### Table of band gap, formation energy, mean nearest-neighbour distance and density: crystals of space group P-42m

The table collects calculated band gap, formation energy, mean nearest-neighbour distance and density for 8 crystals of space group P-42m. The method was r2SCAN, and the program VASP 6.6.1.

```
crystal    band gap (eV)  formation energy (eV/atom)  mean nearest-neighbour distance (Å)  density (g/cm³)
GaInB2N4            2.29                     −0.3258                                 1.75              5.9
ZrTi3O8             2.84                     −3.3746                                 1.91              4.9
ZrHf2GeO8           4.46                     −3.3770                                 1.95              8.4
HfSn3O8             2.46                     −2.2633                                 2.02              8.1
Ga4SbAs2P           0.51                     −0.3734                                 2.45              5.1
Cd4TeSe2S           0.95                     −0.6959                                 2.63              5.4
Cd4Te2SeS           0.92                     −0.6414                                 2.66              5.5
LiMgPdSn            0.00                     −0.5526                                 2.78              6.3
```

Crystals with a larger mean nearest-neighbour distance mostly have a smaller band gap. An exception is ZrHf2GeO8: its mean nearest-neighbour distance is larger than that of GaInB2N4 (1.95 Å against 1.75 Å), yet its band gap is larger (4.46 eV against 2.29 eV). No crystal in the table exceeds LiMgPdSn in mean nearest-neighbour distance, which reaches 2.78 Å there, and none falls below GaInB2N4, at 1.75 Å.